Calculations with optB88-vdW in CP2K 2026.2 provided the band gap and effective hole mass of the 6 crystals of space group Pm in the table. Structural relaxation was carried out beforehand with r2SCAN+D3(BJ). The mean atomic mass in the table is determined by the composition alone and is not an output of the calculations.

```
crystal       band gap (eV)  mean atomic mass (u)  hole mass (mₑ)
WMoTe2Se2             0.780                   115             1.4
W2Mo2Te3Se4S          0.695                   108             1.2
W2Mo2TeSe4S3          0.747                    92             1.0
ZrHfSn2S8             0.970                    64             0.7
W3MoTe2S6             0.661                    91             0.9
WMoTeSe2S             0.733                   100             1.1
```

With 0.970 eV, the band gap of ZrHfSn2S8 is the largest in the set. With 0.661 eV, that of W3MoTe2S6 is the smallest. The mean atomic mass and the band gap show no systematic relation here.